**Maximum gap near the Fermi level and distance to the site's neighbours of phosphorus-doped crystals: calculated values**

In the table that follows, 15 phosphorus-doped crystals are listed together with their maximum gap near the Fermi level and distance to the site's neighbours. These values were not measured but calculated, with PBE in the unnamed code.

| crystal | crystal structure | defect | max. gap near the Fermi level (eV) | mean distance to neighbours (Å) |
|---|---|---|---|---|
| KYS2 | R-3m | P-doped, cell of 52 atoms | 1.906 | 2.8267 |
| BiSbTe2Se | P-1 | P-doped, cell of 30 atoms | 0.361 | 2.6979 |
| ZrPdSn | half-Heusler | P-doped, cell of 24 atoms | 0.488 | 2.6563 |
| SnSe2 | I-42d | P-doped, cell of 30 atoms | 0.657 | 2.5489 |
| Cd8TeSe3S4 | Pm | P-doped, cell of 32 atoms | 0.371 | 2.5202 |
| Cd2AgCCl | P4mm | P-doped, cell of 40 atoms | 0.709 | 2.5186 |
| NbWTe4 | – | P-doped, sheet, cell of 36 atoms | 0.476 | 2.4840 |
| WMoSe2S2 | – | P-doped, sheet, cell of 36 atoms | 1.472 | 2.4416 |
| TiO2 | P3_121 | P-doped, cell of 27 atoms | 0.828 | 2.4219 |
| WSeS | – | P-doped, sheet, cell of 36 atoms | 1.346 | 2.4108 |
| Al2S3 | P6_1 | P-doped, cell of 30 atoms | 1.685 | 2.4083 |
| SiGe | wurtzite | P-doped, cell of 48 atoms | 0.239 | 2.3653 |
| Zn4Cd2Te3S3 | Cm | P-doped, cell of 36 atoms | 0.515 | 2.3606 |
| Zn6SeS5 | Cm | P-doped, cell of 24 atoms | 1.540 | 2.3282 |
| Al3GaIn2N6 | P3m1 | P-doped, cell of 36 atoms | 1.042 | 2.2892 |

The largest distance to the site's neighbours in the table was that of P-doped KYS2, 2.8267 Å, and the smallest was that of P-doped Al3GaIn2N6, 2.2892 Å. The distance to the site's neighbours and the maximum gap near the Fermi level did not show any clear connection here. Although P-doped TiO2 and P-doped Al2S3 hardly differed in distance to the site's neighbours (2.4219 Å against 2.4083 Å), they differed clearly in maximum gap near the Fermi level, which was 0.828 eV for P-doped TiO2 and 1.685 eV for P-doped Al2S3.